Computed mean nearest-neighbour distance and work function for films that contain indium

The table lists the mean nearest-neighbour distance and work function of 12 films that contain indium, calculated with PBEsol in VASP.

| crystal | crystal structure | film | mean nearest-neighbour distance (Å) | work function (eV) |
|---|---|---|---|---|
| InSe(010) | Pnnm | 5.5 Å | 2.7645 | 4.60 |
| InAs(001) | rock salt | 16.9 Å | 2.7887 | 4.59 |
| In2Ag9Sn(0001) | – | 7 Å, In at the surface | 2.9170 | 4.48 |
| InCu2Au3Sn6(110) | – | 7 Å, Cu at the surface | 2.7714 | 4.44 |
| AlIn2Ni2(0001) | – | 11 Å, Al at the surface | 2.5110 | 4.42 |
| InAlSb2(010) | Cm | 8.4 Å | 2.7837 | 4.37 |
| AlIn2P3(10-10) | P-3m1 | 6.5 Å | 2.5312 | 4.25 |
| In3Ni2(0001) | – | 10 Å, In at the surface | 2.6221 | 4.15 |
| Sc5Ga6In9(111) | – | 13 Å, Ga at the surface | 3.0220 | 4.08 |
| Ti2InN3(10-10) | P-3m1 | 8.0 Å | 1.9328 | 3.75 |
| LaInPb2(111) | – | 8 Å, Pb at the surface | 3.2858 | 3.70 |
| Sc2InN3(10-10) | P-3m1 | 5.6 Å | 2.0262 | 2.96 |

Mean nearest-neighbour distance and work function show no consistent trend with respect to each other here. Of all entries, the work function is largest for InSe(010), at 4.60 eV, and smallest for Sc2InN3(10-10), at 2.96 eV.